A table of density of states near the Fermi level and work function for films with (100) faces that contain germanium

Each row of the table below is one of 13 films with (100) faces that contain germanium. The columns give the density of states near the Fermi level and work function, which we calculated with PBE in GPAW 26.7.0.

```
crystal           crystal structure                     film  DOS within 0.2 eV of the Fermi level (states/eV per atom)  work function (eV)
ZrNiGe2(100)                 Pmn2_1                    5.9 Å                                                      0.586                 4.2
Ti2W5Si5Ge3(100)                  –   8 Å, Ti at the surface                                                      0.578                 4.2
GeSn(100)                      Pmm2         15.3 Å, H-capped                                                      0.015                 4.4
Pt6Si3GeSn2(100)                  –   8 Å, Sn at the surface                                                      0.369                 4.3
Co2SiGe(100)                   C2/m                   17.3 Å                                                      0.620                 4.5
NaAlGe(100)                  P4/nmm                    6.3 Å                                                      0.307                 3.7
PdPtSiGe(100)                Pmn2_1                    7.2 Å                                                      0.400                 4.6
WMo3Si2Ge2(100)                   –   10 Å, W at the surface                                                      0.736                 4.4
Ge2SnSb3(100)                     –   9 Å, Ge at the surface                                                      0.525                 4.4
MnAlGe(100)                       –  10 Å, Mn at the surface                                                      0.529                 4.6
LaIrGe3(100)                   I4mm                    4.5 Å                                                      0.666                 4.2
W5Si5Ge3Sn2(100)                  –   8 Å, Sn at the surface                                                      0.546                 4.5
YGe(100)                       Cmcm                    8.6 Å                                                      0.902                 3.8
```

Looking down the density of states near the Fermi level column, we found the largest value for YGe(100) (0.902 states/eV per atom) and the smallest for GeSn(100) (0.015 states/eV per atom). We looked for a trend between the work function and the density of states near the Fermi level and did not find one in this table. It was also useful to average by group. For the 4 crystals that contain tin, the mean density of states near the Fermi level came to 0.364 states/eV per atom, compared with 0.592 states/eV per atom for the remaining crystals.